### Overview of elastic constant C33 and elastic constant C11 for crystals of space group P-4m2

Below are 12 crystals of space group P-4m2 with their elastic constant C33 and elastic constant C11. All values were calculated with PET-OMAD-S in UPET.

| crystal | C33 (GPa) | C11 (GPa) |
|---|---|---|
| ScAlN2 | 226 | 288.5 |
| Al4Cu11Ag | 162 | 156.3 |
| MgZnO2 | 149 | 205.1 |
| Zr2Al3In3 | 126 | 125.3 |
| Ca6As2Br3Cl3 | 92 | 91.8 |
| Zn4Se3S | 90 | 112.9 |
| AlInAs2 | 85 | 106.9 |
| Al6BiSb5 | 75 | 92.1 |
| GaInSb2 | 65 | 78.0 |
| ZnCdTe2 | 59 | 70.8 |
| AlGaBi2 | 58 | 71.2 |
| Hg2TeSe | 54 | 69.5 |

Broadly, the higher the elastic constant C11, the higher the elastic constant C33, though the rule is not strict. AlInAs2 goes against this: its elastic constant C11 is higher than that of Ca6As2Br3Cl3 (106.9 GPa against 91.8 GPa), yet its elastic constant C33 is lower (85 GPa against 92 GPa). ScAlN2 has the highest elastic constant C11 in the table, at 288.5 GPa, and Hg2TeSe the lowest, at 69.5 GPa.